## Computed band gap and effective electron mass of crystals that contain nitrogen

We computed band gap and effective electron mass with r2SCAN in GPAW for 6 crystals that contain nitrogen, and the table gives the results. The mean atomic mass in the table is not a calculated result: it follows directly from the chemical formula.

```
crystal   structure  band gap (eV)  electron mass (mₑ)  mean atomic mass (u)
AlIn5N6          R3            0.6                0.08                    57
YInN2          C2/m            1.7                0.19                    58
Sc5BN6         P3m1            1.7                0.35                    27
Y3AlN4           Cm            2.2                0.33                    44
Hf3Si3N8        P-6            2.8                0.45                    52
Si3N4         Fd-3m            4.1                0.38                    20
```

Looking at the band gap, Si3N4 sits at the top with 4.1 eV, while AlIn5N6 is at the bottom with 0.6 eV. There is a clear tendency in the table for a larger effective electron mass to come with a larger band gap. Look at Sc5BN6 and Y3AlN4 to see that the rule is not strict: Sc5BN6 has a larger effective electron mass (0.35 mₑ against 0.33 mₑ), but a smaller band gap (1.7 eV against 2.2 eV).